## Screening results: density of states near the Fermi level, elastic constant C12 and elastic constant C11 for crystals with the bcc structure

We ran optB86b-vdW calculations in VASP for 8 crystals with the bcc structure. The table gives the resulting density of states near the Fermi level, elastic constant C12 and elastic constant C11 for each of them.

```
crystal  DOS within 0.2 eV of the Fermi level (states/eV per atom)  C12 (GPa)  C11 (GPa)
W                                                              0.5      211.4        544
Mo                                                             0.6      169.6        477
Ta                                                             1.3      167.8        280
Au                                                             0.3      161.4        153
Ti                                                             2.2      119.3        100
Ag                                                             0.3      107.8         98
In                                                             0.5       38.6         38
Na                                                             0.5        7.2          9
```

At the top of the range, the elastic constant C11 of W is highest, at 544 GPa. At the bottom sits Na, with 9 GPa. Ordering the table by elastic constant C12 gives exactly the same sequence as ordering it by elastic constant C11.